**Computed values of lattice parameter a and estimated Vickers hardness across crystals of space group Pmm2**

The following table contains 14 crystals of space group Pmm2. For each, the lattice parameter a and estimated Vickers hardness were computed with PET-OMat-S in UPET.

```
crystal       a (Å)  estimated Vickers hardness (GPa)
In4Sb3P       4.569                               3.2
Ga2In2Sb3As   4.456                               3.4
Ga4In4Sb5As3  4.416                               3.6
AlGa2InSb4    4.472                               3.6
Ga2InBSb4     4.258                               4.1
AlIn3SbAsP2   4.308                               4.3
Al6Sb3As2P    4.199                               5.0
AlGaIn2As2P2  4.109                               5.1
AlInAsP       4.108                               5.2
Ga4SbAs3      4.155                               5.3
Al4SbAs3      4.141                               5.5
Al4SbAsP2     4.055                               5.8
Al4As3P       4.013                               6.2
Al3Ga3As2P4   3.949                               6.7
```

In general, the estimated Vickers hardness is lower where the lattice parameter a is larger, with some exceptions. One departure from the trend concerns Ga4SbAs3 and AlGaIn2As2P2. With a lattice parameter a of 4.155 Å, Ga4SbAs3 lies above AlGaIn2As2P2 at 4.109 Å, but its estimated Vickers hardness, 5.3 GPa, is higher than that of AlGaIn2As2P2, 5.1 GPa. Another exception is found for Al4SbAs3 and AlInAsP. Although Al4SbAs3 has the larger lattice parameter a, at 4.141 Å against 4.108 Å, its estimated Vickers hardness of 5.5 GPa is higher than the 5.2 GPa obtained for AlInAsP. The mean estimated Vickers hardness is 4.1 GPa for the 8 crystals that contain indium and 5.8 GPa for all other crystals in the table.